## The Poisson's ratio, volume per atom and formation energy of crystals of space group Cm from calculation

We calculated the Poisson's ratio, volume per atom and formation energy of 10 crystals of space group Cm with MACE-MPA-0+D3(BJ) in MACE. The table collects the results.

```
crystal     Poisson's ratio  volume per atom (Å³)  formation energy (eV/atom)
Hf3Se2S4              0.230                22.343                       -1.60
Mo3Te2S4              0.253                19.494                       -0.71
Ga4N3Cl3              0.291                19.507                       -0.66
Al6SbAs2P3            0.314                22.130                       -0.42
HfIn2SiO7             0.337                13.775                       -2.58
Mg2SiGeO6             0.339                 9.703                       -2.55
HfIn2GeO7             0.343                14.329                       -2.28
Ba2CuAgO3             0.349                22.196                       -1.67
Mg3Zn2CdO6            0.367                12.634                       -2.13
MgZn4CdO6             0.371                12.768                       -1.69
```

Al6SbAs2P3 has the highest formation energy in the table (-0.42 eV/atom), and HfIn2SiO7 has the lowest formation energy (-2.58 eV/atom). In general, the formation energy is higher for crystals whose volume per atom is larger. One exception is Hf3Se2S4, whose volume per atom (22.343 Å³) is larger than that of Ga4N3Cl3 (19.507 Å³) while its formation energy (-1.60 eV/atom) is lower than that of Ga4N3Cl3 (-0.66 eV/atom). Nearly equal volume per atom does not imply similar formation energy: Hf3Se2S4 and Al6SbAs2P3 have 22.343 Å³ and 22.130 Å³, but -1.60 eV/atom and -0.42 eV/atom. The mean formation energy is -2.15 eV/atom for the 6 crystals that contain oxygen and -0.85 eV/atom for the others. Whether every crystal listed can be synthesized is not established by these calculations. Some are known only on paper.